### Crystals of space group C2/m: Debye temperature and formation energy

Using PET-OMat-S in UPET 0.3.1, we obtained the Debye temperature and formation energy of 11 crystals of space group C2/m. The table shows them.

```
crystal        elastic Debye temperature (K)  formation energy (eV/atom)
Ag4TeSe2S3                             209.2                        0.00
CoNi2                                  490.4                        0.00
NiCu4                                  378.1                        0.00
CrNiB8                                1004.6                       -0.04
NiCuAg2Au4Sn4                          157.8                       -0.10
Hf2TaW2C5                              515.6                       -0.49
Na2LiBi3S6                             244.1                       -0.74
Al3Rh2Ir                               432.3                       -1.04
Hf5SnN6                                391.0                       -1.30
ZrTi2N3                                715.6                       -1.75
Ca5SeS4                                412.5                       -2.13
```

Formation energy and Debye temperature vary without a clear pattern across the table. The mean formation energy is -0.04 eV/atom among the 4 crystals that contain nickel and -1.06 eV/atom among the remaining ones.